SevenNet calculations with SevenNet-l3i5+D3(BJ) gave the mean nearest-neighbour distance, maximum zone-centre phonon frequency without LO shift and minimum optical phonon frequency of the 9 crystals of two elements set out in the table. Unlike the other columns, the mean atomic mass is not a computed quantity but follows from the formula.

| crystal | structure | mean nearest-neighbour distance (Å) | max. phonon at Γ, no LO shift (cm⁻¹) | mean atomic mass (u) | min. optical phonon at Γ (cm⁻¹) |
|---|---|---|---|---|---|
| RuAs2 | Pnnm | 2.449 | 308 | 84 | 82.03 |
| GeO2 | rutile | 1.895 | 813 | 35 | 146.36 |
| CdS | wurtzite | 2.540 | 285 | 72 | 34.35 |
| SiI3 | C2/m | 2.427 | 514 | 102 | 20.36 |
| Sb2Te3 | Pnma | 2.932 | 152 | 125 | 15.52 |
| CsN3 | P4/mmm | 1.712 | 2201 | 44 | 75.14 |
| PtS2 | CdI2 type | 2.401 | 301 | 86 | 241.19 |
| KN3 | P4/mmm | 1.626 | 2201 | 20 | 78.49 |
| MoS2 | R3m | 2.404 | 460 | 53 | 249.00 |

Taken across the table, the crystals with the higher maximum zone-centre phonon frequency without LO shift mostly show the smaller mean nearest-neighbour distance. Compare SiI3 and PtS2. Although SiI3 has the higher maximum zone-centre phonon frequency without LO shift (514 cm⁻¹, with 301 cm⁻¹ for PtS2), its mean nearest-neighbour distance is larger, at 2.427 Å against 2.401 Å.